### Data brief: volume per atom and density of crystals of space group P2_1/m

Below are volume per atom and density of 6 crystals of space group P2_1/m. None of the values is measured. They were computed in SevenNet with SevenNet-l3i5. The formula determines the mean atomic mass. No calculation was involved.

| crystal | volume per atom (Å³) | density (g/cm³) | mean atomic mass (u) |
|---|---|---|---|
| Na2NiO2 | 12.39 | 3.664 | 27.3 |
| NiPtGe2 | 15.26 | 10.856 | 99.8 |
| ZrHfCN | 12.43 | 9.877 | 73.9 |
| Pd2SiGe | 15.97 | 8.153 | 78.4 |
| Ni2SiGe | 12.86 | 7.041 | 54.5 |
| Pt2SiGe | 16.28 | 12.519 | 122.7 |

Pt2SiGe has the largest volume per atom in the table: 16.28 Å³. Na2NiO2 has the smallest: 12.39 Å³. The trend is positive. A larger volume per atom usually comes with a higher mean atomic mass. Compare Pd2SiGe with NiPtGe2. The volume per atom of Pd2SiGe is larger, at 15.97 Å³ against 15.26 Å³. The mean atomic mass of Pd2SiGe is lower, at 78.4 u against 99.8 u. This breaks the trend. Split the table by whether the crystals contain silicon. The 3 that do average 15.04 Å³ in volume per atom. The rest average 13.36 Å³. By volume per atom, Na2NiO2 and ZrHfCN are almost equal, at 12.39 Å³ and 12.43 Å³. By mean atomic mass, they are not, at 27.3 u and 73.9 u.